The band gap, density and shortest interatomic distance in the following table are calculated values. They were obtained with PBEsol in the unnamed plane-wave code for 9 crystals that contain fluorine. You do not need a calculation for the mean atomic mass: it is determined by the formula alone.

| crystal | structure | band gap (eV) | density (g/cm³) | shortest distance (Å) | mean atomic mass (u) |
|---|---|---|---|---|---|
| LiF | zinc blende | 7.7 | 2.1 | 1.867 | 13.0 |
| GeF4 | I-43m | 5.7 | 2.8 | 1.701 | 29.7 |
| Rb3YF6 | Fm-3m | 5.8 | 3.5 | 2.151 | 45.9 |
| HfMnF6 | Fm-3m | 4.9 | 4.1 | 1.999 | 43.4 |
| YF3 | Pnma | 7.9 | 5.1 | 2.281 | 36.5 |
| AgF2 | P2_1/c | 0.0 | 5.4 | 2.074 | 48.6 |
| BaBrF | PbFCl type | 4.6 | 5.5 | 2.619 | 78.7 |
| PbF2 | anatase | 4.0 | 5.9 | 2.431 | 81.7 |
| PbF2 | Pnma | 4.2 | 8.6 | 2.412 | 81.7 |

Of all crystals in the table, PbF2 (Pnma) has the highest density (8.6 g/cm³), and LiF has the lowest density (2.1 g/cm³). The density and the mean atomic mass tend to move together in this table, although not every pair of crystals follows the pattern. One exception is YF3, whose density of 5.1 g/cm³ is higher than the 3.5 g/cm³ of Rb3YF6, whilst its mean atomic mass, 36.5 u, is lower than 45.9 u. Why is Rb3YF6 less dense than YF3 when its atoms are heavier? They take up more room: 21.7 Å³ per atom for Rb3YF6 and 11.8 Å³ for YF3. With density equal to mean atomic mass over volume per atom, this accounts for the difference.